## Results for crystals of space group I4_1/a that contain oxygen: net spin moment per atom and lattice parameter c

In VASP 6.6.1, we ran PBEsol calculations on 8 crystals of space group I4_1/a that contain oxygen. The table holds the resulting net spin moment per atom and lattice parameter c.

| crystal | net moment per atom (μB) | c (Å) |
|---|---|---|
| Mn2CdO4 | 1.14 | 8.455 |
| CaMn2O4 | 1.14 | 9.526 |
| CeAsO4 | 0.17 | 11.488 |
| SmAsO4 | 0.83 | 11.300 |
| Mn2ZnO4 | 1.14 | 8.173 |
| ZnNi2O4 | 0.28 | 8.130 |
| CdNi2O4 | 0.28 | 8.241 |
| CaNi2O4 | 0.29 | 9.450 |

The 3 crystals that contain manganese have a mean net spin moment per atom of 1.14 μB, the others one of 0.37 μB. In this table, the net spin moment per atom and the lattice parameter c show no clear relation.